**A table of crystals of four elements: net spin moments per atom**

Using r2SCAN in VASP 6.6.1, we calculated the net spin moments per atom of 9 crystals of four elements, and the results are collected in the table below. Before any of these values were calculated, the structures were relaxed using PBE+U. The mean atomic mass needs no calculation of this kind, as it follows from the formula alone.

<table>
<tr><th>crystal</th><th>mean atomic mass (u)</th><th>net moment per atom (μB)</th></tr>
<tr><td>Rb2KCrF7 (P4/mbm)</td><td>35.9</td><td>0.182</td></tr>
<tr><td>Y3Mn2Bi3O14 (R-3m)</td><td>55.8</td><td>0.007</td></tr>
<tr><td>VTlGe2O6 (C2/c)</td><td>49.7</td><td>0.200</td></tr>
<tr><td>V2MnO3F3 (Pmn2_1)</td><td>29.1</td><td>0.889</td></tr>
<tr><td>LiMnCO4 (Pnma)</td><td>19.7</td><td>0.000</td></tr>
<tr><td>Rb3CrSi2O7 (C2/c)</td><td>36.7</td><td>0.231</td></tr>
<tr><td>Rb2NaFeF5 (P4/mbm)</td><td>38.3</td><td>0.445</td></tr>
<tr><td>AlGaFeO4 (Imma)</td><td>30.9</td><td>0.000</td></tr>
<tr><td>ScAl2Fe2O7 (C2/c)</td><td>26.9</td><td>0.750</td></tr>
</table>

A mean net spin moment per atom of 0.505 μB for the 3 crystals that contain fluorine compares with 0.198 μB for all the others. Knowing the mean atomic mass of a crystal in this table tells one little about its net spin moment per atom.